Calculations with MACE-MPA-0 in MACE give the volume per atom, elastic constant C11 and Young's modulus for the 12 crystals that contain yttrium in the table below. The mean atomic mass is not a result of the calculations. It follows directly from the formula of each crystal. These calculations say nothing about whether each crystal can be made. Several are known only on paper.

| crystal | volume per atom (Å³) | C11 (GPa) | Young's modulus (GPa) | mean atomic mass (u) |
|---|---|---|---|---|
| YAuSn (half-Heusler) | 25.6 | 126.48 | 97.30 | 135 |
| YAs (rock salt) | 24.9 | 171.23 | 123.21 | 82 |
| Y2PTe2O (P-3m1) | 21.7 | 104.15 | 86.40 | 80 |
| LiY3Se2S3 (P-62m) | 35.8 | 53.15 | 14.36 | 59 |
| Y2Al5In (I4/mmm) | 20.3 | 139.63 | 121.10 | 53 |
| Y6AlGaN8 (P3m1) | 16.0 | 148.57 | 95.65 | 46 |
| YV2BiO8 (I-4) | 12.8 | 213.06 | 134.86 | 44 |
| YFeBC (P4mm) | 12.2 | 243.76 | 75.13 | 42 |
| YTaSiGeO8 (I-4m2) | 11.9 | 302.42 | 185.43 | 42 |
| KYNb2O6 (P4/mmm) | 13.2 | 316.03 | 170.98 | 41 |
| Y2CrCoO6 (P-6m2) | 12.7 | 201.81 | 140.70 | 38 |
| YScGa2O6 (R3) | 11.7 | 277.66 | 175.27 | 37 |

The elastic constant C11 is highest for KYNb2O6, at 316.03 GPa, and lowest for LiY3Se2S3, at 53.15 GPa. As a rule of thumb, a larger volume per atom goes with a lower elastic constant C11 in this table, with some exceptions. KYNb2O6 and YFeBC go against this. Although KYNb2O6 has the larger volume per atom of the two (13.2 Å³ and 12.2 Å³), its elastic constant C11 of 316.03 GPa is higher than the 243.76 GPa of YFeBC. Likewise, YAs has a larger volume per atom than Y2Al5In (24.9 Å³ and 20.3 Å³), while its elastic constant C11 is higher: 171.23 GPa for YAs and 139.63 GPa for Y2Al5In. The 6 crystals that contain oxygen have a mean elastic constant C11 of 235.86 GPa, the others one of 147.14 GPa.